## Formation energy, mean nearest-neighbour distance and density of states near the Fermi level of crystals of the CsCl type

The values in the table are computed ones: the formation energy, mean nearest-neighbour distance and density of states near the Fermi level of 6 crystals of the CsCl type, from PBEsol+SOC runs in the unnamed plane-wave code.

| crystal | formation energy (eV/atom) | mean nearest-neighbour distance (Å) | DOS within 0.2 eV of the Fermi level (states/eV per atom) |
|---|---|---|---|
| ThAs | −1.14 | 3.119 | 0.819 |
| ThBi | −0.58 | 3.360 | 1.136 |
| ThSb | −0.85 | 3.297 | 1.000 |
| ThSn | −0.46 | 3.310 | 1.515 |
| ThP | −1.24 | 3.037 | 0.747 |
| TlP | 0.55 | 3.017 | 0.614 |

A higher density of states near the Fermi level is usually found in the crystals with a larger mean nearest-neighbour distance, although not in every case. Compare ThBi with ThSn. Although ThBi has a larger mean nearest-neighbour distance (3.360 Å versus 3.310 Å), its density of states near the Fermi level is lower (1.136 states/eV per atom versus 1.515 states/eV per atom). ThSb and ThSn have almost the same mean nearest-neighbour distance, 3.297 Å and 3.310 Å, but their density of states near the Fermi level differs clearly, 1.000 states/eV per atom against 1.515 states/eV per atom. The mean nearest-neighbour distance spans the range from 3.017 Å for TlP to 3.360 Å for ThBi. The mean nearest-neighbour distance rises step by step in the series ThP 3.037 Å, ThAs 3.119 Å, ThSb 3.297 Å, ThBi 3.360 Å, where only one element changes, each time to the one below it in the same group.